Computed values for point defects in crystals that contain gallium: outward shift of the neighbours, defect formation energy and maximum shift of a host atom

This table covers 16 point defects in crystals that contain gallium. For each, the outward shift of the neighbours, defect formation energy and maximum shift of a host atom were computed with MACE-MPA-0. MACE 0.3.16 was used.

| crystal | crystal structure | defect | mean outward shift of neighbours (Å) | defect formation energy (eV) | max. shift of a host atom (Å) |
|---|---|---|---|---|---|
| GaBSb2 | R3m | Sb-on-B antisite, cell of 28 atoms | 0.479 | -0.75 | 0.552 |
| Al2Ga3InP6 | P3m1 | In-on-Ga antisite (site 2 of 3), cell of 36 atoms | 0.135 | 0.49 | 0.139 |
| GaCuS2 | R-3m | Ga vacancy, cell of 27 atoms | 0.208 | 0.92 | 0.230 |
| Ti2Ga2PtRh | P-6m2 | Ga-on-Ti antisite, cell of 36 atoms | 0.005 | 1.31 | 0.166 |
| Al2GaSb3 | P3m1 | Al vacancy (site 3 of 4), cell of 35 atoms | -0.260 | 1.71 | 0.326 |
| Al2Ga3P3N2 | R3m | N vacancy (1-fold site), cell of 29 atoms | -0.300 | 1.99 | 0.486 |
| Al5Ga3Te4Se4 | – | Ga-on-Se antisite (site 1 of 3), sheet, cell of 32 atoms | 0.133 | 2.56 | 0.204 |
| Al2GaAsP2 | P3m1 | Ga vacancy, cell of 23 atoms | -0.264 | 2.88 | 0.319 |
| GaAlP2 | P3m1 | P vacancy (next to 1 Al and 3 Ga), cell of 31 atoms | -0.274 | 2.96 | 0.296 |
| Al3Ga2InN6 | P3m1 | In-on-Al antisite (site 1 of 3), cell of 36 atoms | 0.209 | 3.07 | 0.216 |
| Sc2GaInO6 | P-3m1 | Ga-on-Sc antisite, cell of 30 atoms | -0.080 | 3.84 | 0.113 |
| LiGaSiO4 | C2/m | Li vacancy, cell of 27 atoms | 0.054 | 4.08 | 0.094 |
| CaGa4O7 | C2/c | O vacancy (site 3 of 4), cell of 23 atoms | -0.217 | 4.53 | 0.311 |
| AlGaB4N6 | P3m1 | N vacancy (site 3 of 6), cell of 47 atoms | 0.147 | 4.82 | 0.622 |
| AlGa2N3 | P3m1 | Ga vacancy (site 4 of 4), cell of 47 atoms | 0.140 | 6.14 | 0.336 |
| AlGa2InO6 | R3 | Ga vacancy (site 1 of 2), cell of 39 atoms | 0.164 | 7.74 | 0.251 |

A clear link between maximum shift of a host atom and outward shift of the neighbours is not seen here. A mean outward shift of the neighbours of -0.176 Å is obtained for the 4 crystals that contain phosphorus. The remaining crystals give 0.082 Å. The defects carry no charge. Energies are stated for exchange of atoms with the pure elements.